For 9 crystals that contain arsenic, the table gives the band gaps as calculated with rev-vdW-DF2 in CP2K. All structures used here had previously been relaxed with PBEsol. Only the mean atomic mass is taken directly from the formula.

\begin{tabular}{lrr}
\hline
crystal & band gap (eV) & mean atomic mass (u) \\
\hline
Al3As2P (Imm2) & 1.530 & 43.63 \\
Ga2AsP (F-43m) & 0.885 & 61.34 \\
AlCuAs2P2 (C2) & 0.870 & 50.39 \\
SrZnAsF (P4/nmm) & 0.657 & 61.73 \\
Al2Ga2SbAs2P (Cm) & 0.501 & 62.00 \\
Nb3As (Pm-3n) & 0.000 & 88.41 \\
Ga4SbAs2P (Cm) & 0.000 & 72.68 \\
Nb3V3As2 (R32) & 0.000 & 72.67 \\
La4SbAs3 (Pm-3m) & 0.000 & 112.77 \\
\hline
\end{tabular}

A mean band gap of 0.967 eV holds for the 3 crystals that contain aluminium, and one of 0.257 eV for the others. A larger band gap mostly goes with a lower mean atomic mass. An exception is Ga2AsP: its band gap is larger than that of AlCuAs2P2 (0.885 eV against 0.870 eV), yet its mean atomic mass is higher (61.34 u against 50.39 u).